### A table of crystals of space group P4mm with their minimum direct gaps

The values in the table were not taken from experiment but calculated with LDA in CP2K: they gave the minimum direct gaps of 6 crystals of space group P4mm. We took the crystal structures as previously relaxed with r2SCAN+rVV10. Only the mean atomic mass was independent of the calculations, being fixed by the formula of each crystal.

\begin{tabular}{lrr}
\hline
crystal & mean atomic mass (u) & minimum direct gap (eV) \\
\hline
MgCdGe2O4 & 43 & 1.922 \\
MgCdSn2O4 & 55 & 1.413 \\
MgCd2Sn3O6 & 58 & 0.784 \\
Ge3Sn5O8 & 59 & 0.689 \\
ZnSn3O4 & 61 & 1.585 \\
MgCdPb2O4 & 77 & 1.484 \\
\hline
\end{tabular}

In this table, the mean atomic mass and the minimum direct gap showed no clear relation to each other. With only one element exchanged for its heavier group partner at each step, the minimum direct gap did not move consistently: MgCdGe2O4 1.922 eV, MgCdSn2O4 1.413 eV, MgCdPb2O4 1.484 eV.